# Calculated ionisation energy and mean nearest-neighbour distance for films that contain zinc

For 14 films that contain zinc, we calculated the ionisation energy and mean nearest-neighbour distance with PBE in the unnamed code, and the results are collected below.

```
crystal              crystal structure                     film  ionisation energy (eV)  mean nearest-neighbour distance (Å)
MgZn4S5(11-20)                       –    8 Å, S at the surface                    6.17                                 2.31
MgZnSeS(11-20)                    P3m1                    6.0 Å                    6.09                                 2.38
Zn3CdSe2S2(11-20)                 P3m1                    8.0 Å                    5.88                                 2.38
ZnO(10-10)                           –  14 Å, Zn at the surface                    5.79                                 1.95
Zn3Cd2Te2S3(11-20)                 R3m                    4.2 Å                    5.74                                 2.41
ZnHg4S5(11-20)                     R3m                    4.2 Å                    5.73                                 2.43
Mg2ZnCdO4(010)                      Cm                    8.4 Å                    5.65                                 1.97
Zn2Hg2TeSe2S(11-20)                R3m                    6.4 Å                    5.51                                 2.48
Ba2ZnMoO6(110)                   Fm-3m                   11.6 Å                    5.45                                 2.10
Mg3Zn2O5(010)                     Immm                    8.6 Å                    5.19                                 2.12
Mg3Zn4Co2O9(010)                     –  15 Å, Co at the surface                    5.03                                 1.95
ZnSnN2(100)                     Pca2_1                   11.8 Å                    5.00                                 2.01
CeZnAgAs2(11-20)                  P3m1                    6.5 Å                    3.61                                 2.62
K4ZnP2(11-20)                     R-3m                   14.2 Å                    2.77                                 2.80
```

There is no clear trend linking the mean nearest-neighbour distance to the ionisation energy in this set.